Calculated values: Young's modulus and bulk modulus of crystals of space group Pm-3m

Here are Young's modulus and bulk modulus of 19 crystals of space group Pm-3m. Every number comes from a PET-MAD-S 1.6 calculation in UPET 0.3.1.

| crystal | Young's modulus (GPa) | bulk modulus (GPa) |
|---|---|---|
| Te | 24.1 | 47.79 |
| Cs3KF4 | 31.1 | 25.53 |
| La3TlC | 102.6 | 62.52 |
| Hf3CuN4 | 386.3 | 272.84 |
| CdPb3S4 | 76.0 | 60.26 |
| Zn3SnTe4 | 81.3 | 54.65 |
| Ca3NF3 | 141.8 | 82.23 |
| Sb | 66.8 | 52.81 |
| GaAl3As4 | 116.0 | 85.51 |
| Sn3PbSe4 | 63.2 | 49.18 |
| Se | 48.0 | 73.52 |
| Ti3AlSi | 110.9 | 108.23 |
| SnPb3SeS3 | 68.5 | 54.24 |
| ScIn3N4 | 280.6 | 183.23 |
| Ca3AsI3 | 50.3 | 31.48 |
| V4C | 48.8 | 198.31 |
| La4SbAs3 | 97.3 | 57.15 |
| Cs3RbF4 | 30.9 | 25.14 |
| Ba3CdF8 | 58.3 | 66.82 |

In most cases, the crystal with the higher bulk modulus also has the higher Young's modulus. V4C and La4SbAs3 do not fit the tendency. The bulk modulus of V4C is higher (198.31 GPa against 57.15 GPa), while its Young's modulus is lower (48.8 GPa against 97.3 GPa). Of all entries, Hf3CuN4 has the highest bulk modulus, at 272.84 GPa. Cs3RbF4 has the lowest, at 25.14 GPa.